In this round I calculated volume per atom and density for 11 crystals of space group P-43m using UPET 0.3.1 with PET-OMat-S, and I list the values here. I list the mean atomic mass for reference. It comes from the chemical formula, not from the calculations.

```
crystal   volume per atom (Å³)  density (g/cm³)  mean atomic mass (u)
GaB3As4                 16.264            5.128                 50.23
Mg3ZnS4                 22.372            2.473                 33.32
Mg3ZnO4                 12.291            3.416                 25.29
Mg3ZnSe4                26.133            3.607                 56.77
NaLi7O4                  9.132            2.054                 11.30
HfSn3C4                 16.483            7.338                 72.83
Ga4As3N                 20.232            5.311                 64.71
Cu4SnN4                 12.146            6.516                 47.66
MgZn3O4                 12.349            4.781                 35.56
B4SbAs3                 15.068            5.369                 48.72
Zn4Se3S                 22.736            4.843                 66.31
```

Among these results, NaLi7O4 has the smallest volume per atom (9.132 Å³) and Mg3ZnSe4 the largest volume per atom (26.133 Å³). On the whole, a larger volume per atom is mostly found in the crystals whose mean atomic mass is higher.

The trend does not hold for GaB3As4 and Mg3ZnS4. Although the mean atomic mass of GaB3As4 is higher (50.23 u compared with 33.32 u), its volume per atom of 16.264 Å³ is smaller than the 22.372 Å³ of Mg3ZnS4. Down the group, the volume per atom goes up at every step: Mg3ZnO4 12.291 Å³, Mg3ZnS4 22.372 Å³, Mg3ZnSe4 26.133 Å³.